Calculated densities for a set of crystals that contain niobium

VASP calculations with N12 give the densities of the 12 crystals that contain niobium listed here. The column of mean atomic mass follows directly from each formula.

| crystal | density (g/cm³) | mean atomic mass (u) |
|---|---|---|
| Ca3NbVO8 (Cm) | 3.65 | 30 |
| Ca3Nb2O8 (C2/m) | 3.87 | 33 |
| Ti2NbSiC4 (P3m1) | 4.52 | 33 |
| LiNbO3 (R3c) | 4.72 | 30 |
| Rb2KNb3O9 (P3m1) | 5.29 | 42 |
| Zr2NbSiC4 (P3m1) | 5.30 | 44 |
| Rb2KTaNb2O9 (P3m1) | 6.09 | 48 |
| Hf2NbSiC4 (P3m1) | 8.09 | 66 |
| NbAs (I4_1md) | 8.34 | 84 |
| Nb2Mo3 (I4/mmm) | 9.68 | 95 |
| TiNbPd14 (Cmmm) | 11.38 | 102 |
| NbPd7 (I4/mmm) | 11.60 | 105 |

Where the density is higher, the mean atomic mass is usually higher too. The trend does not hold for LiNbO3 and Ca3Nb2O8: with a higher density (4.72 g/cm³ against 3.87 g/cm³), LiNbO3 has a lower mean atomic mass (30 u against 33 u). Despite heavier atoms, Ca3Nb2O8 falls below LiNbO3 in density since its volume per atom, 14.325 Å³, is larger than 10.396 Å³. The density ranges from 3.65 g/cm³ for Ca3NbVO8 to 11.60 g/cm³ for NbPd7.